This table gathers calculated maximum zone-centre phonon frequency without LO shift and lattice parameter a for 6 crystals of space group P6_3mc that contain antimony. The calculations were done in UPET 0.3.1 with PET-OMAD-S. The mean atomic mass simply follows from each formula and does not come from the calculations.

\begin{tabular}{lrrr}
\hline
crystal & mean atomic mass (u) & max. phonon at Γ, no LO shift (cm⁻¹) & a (Å) \\
\hline
KHgSb & 120 & 134.63 & 4.803 \\
KSnSb & 93 & 169.17 & 4.395 \\
KZnSb & 75 & 200.60 & 4.507 \\
LiZnSb & 65 & 252.25 & 4.391 \\
LiCuSb & 64 & 292.67 & 4.307 \\
LiBeSb & 46 & 454.48 & 4.132 \\
\hline
\end{tabular}

KHgSb has the largest lattice parameter a here, 4.803 Å, while LiBeSb has the smallest lattice parameter a, 4.132 Å. As a rule of thumb for this table, the mean atomic mass is higher in crystals whose lattice parameter a is larger.

Not every pair fits. KZnSb has a lattice parameter a of 4.507 Å and KSnSb one of 4.395 Å, so the lattice parameter a of KZnSb is larger, but the mean atomic mass of KZnSb is lower: 75 u, compared with 93 u for KSnSb. The 3 crystals that contain potassium have a mean lattice parameter a of 4.568 Å, the others one of 4.277 Å.